The following table contains calculated values: the maximum zone-centre phonon frequency without LO shift, volume per atom and minimum optical phonon frequency of 8 crystals of four elements, obtained with PBEsol in the unnamed plane-wave code.

| crystal | structure | max. phonon at Γ, no LO shift (cm⁻¹) | volume per atom (Å³) | min. optical phonon at Γ (cm⁻¹) |
|---|---|---|---|---|
| Hf2WSiO8 | I-4m2 | 930.8 | 11.7 | -85.31 |
| La2CdSiO6 | R-3 | 712.9 | 12.2 | 91.59 |
| SrLa3As3S | P-6m2 | 261.3 | 32.9 | 25.06 |
| InAuPdSb | P3m1 | 183.3 | 21.0 | 75.80 |
| BeAu2SnS4 | I-4 | 514.3 | 20.3 | -36.31 |
| Zn5CdTe3Se3 | P3m1 | 228.6 | 26.0 | 21.11 |
| CdAg2SnSe4 | I-42m | 221.0 | 27.2 | 27.68 |
| TiTaVAl5 | P4/mmm | 350.5 | 15.3 | 143.40 |

A tendency can be seen in the table: a higher maximum zone-centre phonon frequency without LO shift mostly comes with a smaller volume per atom. An exception is SrLa3As3S. Its maximum zone-centre phonon frequency without LO shift of 261.3 cm⁻¹ exceeds the 183.3 cm⁻¹ of InAuPdSb, but its volume per atom, 32.9 Å³, is larger than that of InAuPdSb, 21.0 Å³. The largest volume per atom is found for SrLa3As3S and the smallest for Hf2WSiO8. In the table of phonon frequencies, a negative value denotes an imaginary frequency. Its presence means that the structure is not stable in this form.